# Calculated band gaps for crystals that contain titanium

Calculated here with r2SCAN in GPAW 26.7.0: band gaps of 11 crystals that contain titanium, one row per crystal. No relaxation was part of these runs. The structures had already been relaxed with LDA. Unlike the other columns, the mean atomic mass was not obtained from the calculations. It follows from the formula.

\begin{tabular}{lrr}
\hline
crystal & band gap (eV) & mean atomic mass (u) \\
\hline
ZrTiO4 (I-4m2) & 2.727 & 34 \\
SrTiO3 (cubic perovskite) & 2.371 & 37 \\
HfTi3Si4 (Pmma) & 0.000 & 54 \\
ZrTiC2 (P6\_3mc) & 0.675 & 41 \\
TiMo (Cmme) & 0.000 & 72 \\
HfTiO4 (I-4m2) & 2.758 & 48 \\
Mg2TiGeO6 (R3) & 3.886 & 27 \\
TiFe8Mo3 (P3m1) & 0.000 & 65 \\
TiFe8WMo2 (P3m1) & 0.000 & 73 \\
ZrTiO4 (P-4m2) & 2.878 & 34 \\
HfTiC2 (P6\_3mc) & 0.740 & 63 \\
\hline
\end{tabular}

The 5 crystals that contain oxygen have a mean band gap of 2.924 eV, against 0.236 eV for the rest. On the whole, band gap and mean atomic mass move in opposite directions. Where the band gap is larger, the mean atomic mass is mostly lower. Compared with SrTiO3, HfTiO4 has a larger band gap, 2.758 eV against 2.371 eV, and nevertheless a higher mean atomic mass, 48 u against 37 u.